Values of volume per atom, minimum direct gap and density for 14 crystals that contain cadmium are given below. They were calculated with VASP 6.6.1 at the r2SCAN+D4 level. The atomic mass column is taken from the formula. It was not calculated.

```
crystal             structure  mean atomic mass (u)  volume per atom (Å³)  minimum direct gap (eV)  density (g/cm³)
Cd2HgTe3                 P3m1                 134.7                34.939                     0.42            6.402
MgCd2Te3                 P3m1                 105.3                34.349                     1.62            5.092
Cd2TeSe                   R3m                 107.8                31.670                     0.65            5.655
CdSb                     Pbca                 117.1                29.029                     0.58            6.698
MgCd2Se3                 P3m1                  81.0                27.717                     1.55            4.853
Zn3CdTe2Se2                Pm                  90.2                26.680                     1.16            5.615
Zn3Cd2TeSe4              Imm2                  86.4                25.959                     1.06            5.530
CdCl2                    R-3m                  61.1                24.894                     4.32            4.076
MgCd2S3                  P3m1                  57.6                24.241                     2.08            3.942
CdS                 NiAs type                  72.2                20.404                     1.28            5.879
CdO                  P4_2/mnm                  64.2                17.021                     0.17            6.264
KCdF3        cubic perovskite                  41.7                16.928                     5.63            4.090
MgCdO2                   P3m1                  42.2                13.940                     1.26            5.025
CdH2O2                  P-3m1                  29.3                 9.794                     2.63            4.965
```

The minimum direct gap and the density tend to move in opposite directions in this table. Compare CdS with Zn3Cd2TeSe4. The minimum direct gap is 1.28 eV for CdS and 1.06 eV for Zn3Cd2TeSe4. The density is 5.879 g/cm³ for CdS and 5.530 g/cm³ for Zn3Cd2TeSe4, so CdS has the higher density despite its larger minimum direct gap. The 4 crystals that contain magnesium have a mean density of 4.728 g/cm³. The others have a mean of 5.517 g/cm³. The density grows at each step down the group in the series MgCd2S3 3.942 g/cm³, MgCd2Se3 4.853 g/cm³, MgCd2Te3 5.092 g/cm³. For CdSb the density is 6.698 g/cm³, the highest value here. For MgCd2S3 it is 3.942 g/cm³, the lowest value.